Table of Poisson's ratio, Debye temperature and mean nearest-neighbour distance for crystals of three elements

For 9 crystals of three elements, the Poisson's ratio, Debye temperature and mean nearest-neighbour distance were calculated with optB88-vdW in CP2K 2026.2 and are given in the table.

| crystal | Poisson's ratio | elastic Debye temperature (K) | mean nearest-neighbour distance (Å) |
|---|---|---|---|
| HgPbTe2 (R-3m) | 0.3657 | 125.10 | 3.179 |
| KNbCl6 (F-43m) | 0.3229 | 171.49 | 2.509 |
| Rb4IBr3 (Pm-3m) | 0.2864 | 136.57 | 3.511 |
| PbTiO3 (cubic perovskite) | 0.2714 | 491.08 | 2.150 |
| Al4As3P (P-43m) | 0.2434 | 424.09 | 2.434 |
| Al2SbAs (R3m) | 0.2413 | 330.05 | 2.543 |
| HfGeN2 (R-3m) | 0.2408 | 470.96 | 2.285 |
| BaTiO3 (cubic perovskite) | 0.2305 | 606.28 | 2.182 |
| ZrSiS (P4/nmm) | 0.2219 | 544.29 | 2.621 |

Crystals with a higher Debye temperature tend to have a lower Poisson's ratio. An exception is PbTiO3: its Debye temperature is higher than that of Al2SbAs (491.08 K against 330.05 K), yet its Poisson's ratio is higher (0.2714 against 0.2413). Among the crystals listed, the Poisson's ratio is highest for HgPbTe2 at 0.3657 and lowest for ZrSiS at 0.2219.